# Crystals that contain sulfur: bulk modulus and shear modulus

Below are bulk modulus and shear modulus of 7 crystals that contain sulfur, calculated with PBEsol+D3(BJ) using VASP 6.6.1.

| crystal | bulk modulus (GPa) | shear modulus (GPa) |
|---|---|---|
| LuS (rock salt) | 122.1 | 56.25 |
| LaS (rock salt) | 98.6 | 46.57 |
| ZnBeS2 (P-4m2) | 92.1 | 47.04 |
| CuInS2 (P-4m2) | 82.9 | 25.29 |
| InCuSeS (Pmm2) | 76.0 | 23.27 |
| ZnCd3S4 (P-43m) | 70.8 | 19.85 |
| Cd4TeSe2S (P-42m) | 56.2 | 14.45 |

On the whole, bulk modulus follows shear modulus: where the shear modulus is higher, the bulk modulus tends to be higher. The trend does not hold for ZnBeS2 and LaS. Although the shear modulus of ZnBeS2 is higher (47.04 GPa versus 46.57 GPa), its bulk modulus is lower (92.1 GPa versus 98.6 GPa).